## The minimum direct gap and density of crystals of space group F-43m

The table below lists the minimum direct gap and density of 9 crystals of space group F-43m, all calculated with PBE in GPAW.

| crystal | minimum direct gap (eV) | density (g/cm³) |
|---|---|---|
| BaMgCdTeO6 | 0.17 | 6.3 |
| Zr5SiN8 | 0.95 | 5.5 |
| GeSnO4 | 1.76 | 2.8 |
| CaLaTlMoO6 | 1.85 | 6.6 |
| RbSrLaMoO6 | 1.91 | 5.2 |
| SrCaHfTiO6 | 2.53 | 5.7 |
| SnSiO4 | 2.81 | 2.6 |
| ZnSO4 | 4.27 | 2.2 |
| RbBH4 | 6.18 | 2.0 |

Of all the crystals in the table, CaLaTlMoO6 has the highest density at 6.6 g/cm³, while RbBH4 has the lowest density at 2.0 g/cm³. As a rule of thumb, the minimum direct gap tends to be smaller where the density is higher. There are exceptions. Not every crystal fits, though. SrCaHfTiO6 has a higher density than GeSnO4 (5.7 g/cm³ against 2.8 g/cm³), yet a larger minimum direct gap (2.53 eV against 1.76 eV).

Calculations of this kind do not tell us whether all of these crystals can actually be made. Some of them exist only on paper.